Table of mean nearest-neighbour distance and surface energy for films with (001) faces

For 15 films with (001) faces we computed the mean nearest-neighbour distance and surface energy with MACE-MPA-0 in MACE, and the results are collected in the table.

| crystal | crystal structure | film | mean nearest-neighbour distance (Å) | surface energy (J/m²) |
|---|---|---|---|---|
| SiGeN2O(001) | P2_1 | 4.8 Å | 1.713 | 1.36 |
| GeO2(001) | P4_2/mnm | 8.7 Å | 1.842 | 1.80 |
| Nb2Cu3O8(001) | P-1 | 5.8 Å | 1.850 | 0.41 |
| Y2ZrCdO6(001) | P2_1/c | 8.6 Å | 2.122 | 1.15 |
| Sr2VO4(001) | I4/mmm | 6.3 Å | 2.138 | 0.61 |
| KNa2AuO2(001) | Pnnm | 4.0 Å | 2.153 | 0.36 |
| Ba2CuO3(001) | Immm | 6.5 Å | 2.220 | 0.42 |
| TiNiSi(001) | Pnma | 10.5 Å | 2.389 | 2.47 |
| W3Si4Ge2(001) | C2/m | 4.5 Å | 2.494 | 1.97 |
| Ni2CuSn(001) | Cmcm | 6.5 Å | 2.560 | 1.16 |
| Cd2Ni3Sn2(001) | C2/m | 9.8 Å | 2.572 | 0.79 |
| Ni3Sn2Sb2(001) | C2/m | 15.3 Å | 2.595 | 0.60 |
| CoPt(001) | Pmma | 18.2 Å | 2.600 | 1.77 |
| Cu2Sb(001) | P4/nmm | 18.4 Å | 2.623 | 0.35 |
| Ti3Sn(001) | Cmcm | 9.5 Å | 2.835 | 1.47 |

The mean nearest-neighbour distance does not follow the surface energy in any clear way across these crystals. TiNiSi(001) has the highest surface energy in the table, at 2.47 J/m², and Cu2Sb(001) has the lowest surface energy, at 0.35 J/m².